# Table of mean nearest-neighbour distance and formation energy for crystals of space group I4/mmm

Calculations with r2SCAN in the unnamed code yield the mean nearest-neighbour distance and formation energy for 7 crystals of space group I4/mmm. These values make up the table.

\begin{tabular}{lrr}
\hline
crystal & mean nearest-neighbour distance (Å) & formation energy (eV/atom) \\
\hline
HfCo2Si2 & 2.347 & -0.7017 \\
PaC2 & 1.696 & -0.4545 \\
Ta2Mo3 & 2.745 & -0.1966 \\
VAl2 & 2.631 & -0.1234 \\
TiAu8 & 2.844 & -0.1097 \\
RuMo2 & 2.668 & 0.2179 \\
ThMn2 & 2.759 & 0.4644 \\
\hline
\end{tabular}

Crystals with a larger mean nearest-neighbour distance tend to have a higher formation energy as well. HfCo2Si2 and PaC2 form an exception. The mean nearest-neighbour distance of HfCo2Si2 (2.347 Å) is larger than that of PaC2 (1.696 Å). Even so, the formation energy of HfCo2Si2 (−0.7017 eV/atom) is lower than that of PaC2 (−0.4545 eV/atom).